**Overview of band gap and lattice parameter a in crystals of space group Fd-3m that contain aluminium**

For 6 crystals of space group Fd-3m that contain aluminium, the band gap and lattice parameter a were calculated with PBE in Quantum ESPRESSO. The results are given below.

```
crystal  band gap (eV)  a (Å)
CsAlO2           4.287   8.21
RbAlO2           3.356   8.13
KAlO2            2.927   8.08
AlTlO2           2.194   8.10
NaAlO2           1.412   8.02
LiAl             0.000   6.35
```

In general, a larger lattice parameter a goes with a larger band gap in this table. Compare AlTlO2 and KAlO2: the lattice parameter a is 8.10 Å for AlTlO2 and 8.08 Å for KAlO2, so AlTlO2 has the larger lattice parameter a. Its band gap is nevertheless smaller, at 2.194 eV against 2.927 eV.